What you see in the table are the effective electron mass and minimum direct gap of 7 crystals of four elements, calculated with GLLB-SC using GPAW. One thing to keep in mind is that the structures were relaxed with rVV10 before these calculations were done. The column with the mean atomic mass needs no calculation at all. You can read it off the formula.

```
crystal	structure	mean atomic mass (u)	electron mass (mₑ)	minimum direct gap (eV)
GaB3P2N2	Pmm2	24.0	0.52	2.22
GeSnBi4S8	C2/m	91.7	0.26	1.32
Ge3SnTeSe3	Pm	87.6	0.30	0.92
Ge4Sn4Te9S3	P1	100.5	0.32	0.81
GeSnBi4Se8	C2/m	118.5	0.18	0.79
GeBi3SbTe7	P3m1	142.9	0.14	0.73
SnPb3TeSe3	Pm	138.1	0.18	0.56
```

As a rough pattern, crystals with a higher mean atomic mass tend to have a smaller effective electron mass, though not every pair follows it. Not every pair fits. For Ge4Sn4Te9S3 the mean atomic mass is 100.5 u and for GeSnBi4S8 it is 91.7 u, so Ge4Sn4Te9S3 is ahead there. Its effective electron mass, however, is larger: 0.32 mₑ for Ge4Sn4Te9S3, 0.26 mₑ for GeSnBi4S8. Of all the crystals here, GaB3P2N2 has the largest effective electron mass, at 0.52 mₑ, and GeBi3SbTe7 has the smallest, at 0.14 mₑ. If we split the table, the 3 crystals that contain bismuth average 0.19 mₑ in effective electron mass, and the others average 0.33 mₑ.